For 13 crystals of four elements, the table shows elastic constant C12, static permittivity and refractive index. These are results of PBEsol calculations run in VASP 6.6.1.

```
crystal     structure  C12 (GPa)  static relative permittivity  long-wavelength refractive index
Li2ScInO4       I-4m2     144.88                          25.2                             2.075
Hf2ZnCdO6          R3     164.87                          18.0                             2.167
CsTiTlH6         P3m1       9.53                          24.5                             2.869
Mg3Cd3SeS5       P3m1      50.17                           8.1                             2.281
MgAg2C2O6         R-3      78.45                           9.6                             1.932
YAl2InN4         P3m1      94.66                          11.8                             2.524
Sc2AlGaN4         R3m     130.23                          44.2                             3.033
Y2ScAlO6          R-3     139.05                          25.5                             2.123
MgZn2SeS2        P3m1      48.39                           8.6                             2.395
ScTaSi2O8       I-4m2      80.87                          13.5                             2.096
CsCdP3O6           R3      27.21                           7.8                             1.861
TiBN2Cl         I-4m2     151.76                          38.6                             3.213
Zn4SiGeO8        P3m1     121.50                          13.2                             1.990
```

Hf2ZnCdO6 has the highest elastic constant C12 in the table, at 164.87 GPa, and CsTiTlH6 the lowest, at 9.53 GPa. The static permittivity and the elastic constant C12 broadly rise together in this table.

One exception: CsTiTlH6 has a higher static permittivity than MgAg2C2O6, 24.5 against 9.6, but a lower elastic constant C12, 9.53 GPa against 78.45 GPa. Among the crystals, the 3 that contain magnesium average 59.00 GPa in elastic constant C12. The others average 106.46 GPa.

Calculations of this kind do not show whether all of these crystals can be made. Some exist only on paper.